For 13 crystals with the cubic Laves structure, electron–phonon coupling constant and lattice parameter a were calculated with r2SCAN using the unnamed code. The results are given below.

| crystal | electron–phonon coupling λ | a (Å) |
|---|---|---|
| NaIn2 | 1.232 | 8.69 |
| CaPt2 | 0.543 | 7.65 |
| LaMg2 | 0.542 | 8.79 |
| LiPt2 | 0.406 | 7.38 |
| LuAl2 | 0.352 | 7.70 |
| LaRh2 | 0.323 | 7.65 |
| NaAu2 | 0.314 | 7.85 |
| ZrMo2 | 0.293 | 7.59 |
| YRh2 | 0.287 | 7.50 |
| NbZn2 | 0.281 | 7.07 |
| CaNi2 | 0.223 | 7.12 |
| LuNi2 | 0.206 | 7.00 |
| YNi2 | 0.157 | 7.12 |

The data show a tendency for a larger lattice parameter a to go with a larger electron–phonon coupling constant. NaAu2 and LiPt2 deviate from this tendency. NaAu2 has the larger lattice parameter a of the two (7.85 Å against 7.38 Å), yet its electron–phonon coupling constant is smaller than that of LiPt2 (0.314 against 0.406). Splitting the table into the 3 crystals that contain nickel and the remainder gives mean electron–phonon coupling constants of 0.195 and 0.457, respectively.